**Reading a table of crystals of space group P4/nmm: elastic constant C11, Debye temperature and Young's modulus**

For this exercise we take 10 crystals of space group P4/nmm and tabulate their elastic constant C11, Debye temperature and Young's modulus. Every value was calculated with SevenNet-l3i5, using SevenNet.

```
crystal	C11 (GPa)	elastic Debye temperature (K)	Young's modulus (GPa)
ThSeO	203	278.9	124
MgCdO2	228	453.1	149
MgZn2SiO5	246	520.2	142
ThTeO	149	229.6	91
ZrTiC2	429	760.8	384
NiIrGe	301	233.0	102
ThSO	217	323.2	146
ZnAlFe2Co4	285	374.2	137
Mg3SiO5	245	726.9	185
ThBiSe	97	144.4	48
```

Crystals with a higher Debye temperature tend, on the whole, to have a higher elastic constant C11 as well. Compare MgCdO2 with NiIrGe. The Debye temperature of MgCdO2 is higher (453.1 K against 233.0 K), while its elastic constant C11 is lower (228 GPa against 301 GPa). Where only one element changes, moving down its group, the elastic constant C11 decreases each time: ThSO 217 GPa, ThSeO 203 GPa, ThTeO 149 GPa.